The following table contains the density, formation energy and mean nearest-neighbour distance of 18 crystals that contain zinc. None of the values are measured. They were obtained from calculations with SevenNet-l3i5 in SevenNet.

| crystal | structure | density (g/cm³) | formation energy (eV/atom) | mean nearest-neighbour distance (Å) |
|---|---|---|---|---|
| MgZn2O3 | Cc | 4.6 | -1.829 | 1.993 |
| CaZn3O4 | Amm2 | 4.4 | -1.731 | 2.013 |
| Zn3Cd2O5 | R3m | 5.9 | -1.215 | 2.054 |
| ZnGeO2 | P-4m2 | 4.7 | -0.981 | 2.091 |
| ZnCdO2 | I4_1/amd | 7.2 | -1.119 | 2.128 |
| Na2HfZnO4 | C2/m | 6.2 | -2.288 | 2.187 |
| ZnAl2S4 | I-4 | 2.8 | -1.026 | 2.290 |
| Zn7HgSeS7 | Pm | 4.6 | -0.698 | 2.381 |
| MgZn3Se4 | P3m1 | 4.5 | -0.838 | 2.498 |
| ZnFe2Ru | Heusler | 8.9 | 0.088 | 2.562 |
| ZnAlCu12Bi2 | P-6m2 | 9.2 | 0.095 | 2.589 |
| MnZn | CsCl type | 7.4 | 0.030 | 2.599 |
| Mn3Zn2Au | P-3m1 | 9.3 | 0.022 | 2.604 |
| Zn2Cd2TeS3 | Pmmm | 5.7 | -0.347 | 2.661 |
| LiZn | CsCl type | 4.1 | -0.162 | 2.680 |
| ZnSe | NiAs type | 6.2 | -0.410 | 2.687 |
| VZn3 | Cu3Au type | 7.3 | -0.050 | 2.710 |
| YZn | CsCl type | 5.6 | -0.377 | 3.103 |

Crystals with a larger mean nearest-neighbour distance tend to have a higher formation energy as well, although the relation is not strict. Not every pair follows this rule. With 3.103 Å against 2.589 Å, YZn has a larger mean nearest-neighbour distance than ZnAlCu12Bi2, but its formation energy is lower: -0.377 eV/atom compared with 0.095 eV/atom. The 6 crystals that contain oxygen have a mean formation energy of -1.527 eV/atom, compared with -0.306 eV/atom for the others.

Calculations of this kind do not show whether all of these crystals can be made, and some of them exist only on paper.